For 16 films that contain nitrogen, I calculated the mean nearest-neighbour distance and surface energy with PET-OMat-S in UPET, and the results are in the table below.

| crystal | crystal structure | film | mean nearest-neighbour distance (Å) | surface energy (J/m²) |
|---|---|---|---|---|
| AlN(11-20) | wurtzite | 4.7 Å | 1.83 | 2.314 |
| GaAlN2(100) | Pmn2_1 | 7.9 Å | 1.87 | 1.967 |
| AlWN2(11-20) | P3m1 | 7.4 Å | 1.89 | 1.547 |
| TaNO(100) | C2/m | 6.2 Å | 1.95 | 0.784 |
| Al2PN(11-20) | P3m1 | 8.7 Å | 1.99 | 0.321 |
| Ga2In2AsN3(11-20) | R3m | 3.5 Å | 1.99 | 0.543 |
| ZrMoN2(11-20) | P-6m2 | 4.5 Å | 2.04 | 1.239 |
| Sc3Ga2N5(001) | C2/m | 19.7 Å | 2.08 | 1.696 |
| ZrTi2N3(010) | Immm | 8.8 Å | 2.10 | 1.099 |
| GaInSbN(11-20) | P3m1 | 3.9 Å | 2.11 | 0.133 |
| TaNbCN(100) | Pmm2 | 7.8 Å | 2.13 | 2.401 |
| Hf2VCN2(010) | Imm2 | 8.9 Å | 2.14 | 1.165 |
| Ti4AlCoN2(11-20) | P-6m2 | 7.3 Å | 2.15 | 2.041 |
| AlGa2As2N(100) | Imm2 | 3.7 Å | 2.15 | 0.465 |
| Y2Sc2InN5(100) | C2/m | 9.6 Å | 2.17 | 2.421 |
| ZrN(110) | rock salt | 9.8 Å | 2.21 | 2.252 |

No clear link shows up between the surface energy and the mean nearest-neighbour distance in this set. In terms of mean nearest-neighbour distance, the range runs from 1.83 Å for AlN(11-20) up to 2.21 Å for ZrN(110).